## Calculated densities of states near the Fermi level of crystals that contain caesium

Calculations with LDA in CP2K provided the densities of states near the Fermi level of 7 crystals that contain caesium, which are listed in the table below. Structural relaxation preceded these calculations and was performed with PBEsol. The mean atomic mass in the table is not a calculated result but follows directly from the chemical formula.

```
crystal             mean atomic mass (u)  DOS within 0.2 eV of the Fermi level (states/eV per atom)
CsVCuN2 (P-4m2)                    55.08                                                       0.50
CsFe2As2 (I4/mmm)                  78.89                                                       0.87
CsLaTi2Se6 (P-6m2)                 84.14                                                       0.37
CsLaTi2S6 (P-6m2)                  55.99                                                       0.29
CsLaTi2Te6 (P-6m2)                113.32                                                       0.52
Cs2MnAgF6 (Fm-3m)                  54.26                                                       0.23
CsC8 (P6/mmm)                      25.44                                                       0.21
```

With 0.87 states/eV per atom, the density of states near the Fermi level of CsFe2As2 is the highest in the table. That of CsC8, 0.21 states/eV per atom, is the lowest. Crystals with a higher density of states near the Fermi level tend to have a higher mean atomic mass as well.

One counterexample is CsVCuN2, whose density of states near the Fermi level of 0.50 states/eV per atom is higher than that of CsLaTi2Se6 (0.37 states/eV per atom). Its mean atomic mass of 55.08 u is nevertheless lower than the 84.14 u found for CsLaTi2Se6. In the series CsLaTi2S6 0.29 states/eV per atom, CsLaTi2Se6 0.37 states/eV per atom, CsLaTi2Te6 0.52 states/eV per atom, one element is replaced by the next heavier member of its group, and the density of states near the Fermi level rises at each step.